## Table of work function and density of states near the Fermi level for films that contain niobium

The table below lists the work function and density of states near the Fermi level of 14 films that contain niobium, calculated with optB88-vdW in CP2K. Structural relaxation was done separately with PBE, and the relaxed structures were used as input.

```
crystal,crystal structure,film,work function (eV),DOS within 0.2 eV of the Fermi level (states/eV per atom)
Ti3NbN4(100),I4/mmm,10.7 Å,3.3,0.44
Nb3CN2(010),Immm,6.6 Å,3.5,0.60
Ti5Nb(010),Cm,5.7 Å,3.6,1.67
NbN(10-10),NiAs type,10.3 Å,3.8,0.49
ZrNbN2(11-20),P-6m2,9.2 Å,4.1,0.56
Ti2NbCN2(10-10),P-3m1,10.6 Å,4.1,0.44
TaNbAl6(010),C2/m,3.9 Å,4.4,0.92
NbW2Si6(100),C2/m,16.0 Å,4.5,0.43
Nb3Te4(0001),P6_3/m,3.6 Å,4.5,0.76
TaNbCN(11-20),R3m,4.7 Å,4.5,0.63
NbSiC2(11-20),R3m,4.8 Å,4.6,0.27
TaNbAsP(010),Imm2,5.1 Å,4.7,0.96
TiNbO4(100),Cmmm,13.4 Å,5.1,0.49
NbPS(001),Immm,6.0 Å,5.3,0.48
```

The largest work function in the table is found for NbPS(001) (5.3 eV), and the smallest work function for Ti3NbN4(100) (3.3 eV). Within this table, work function cannot be predicted from density of states near the Fermi level in any evident way.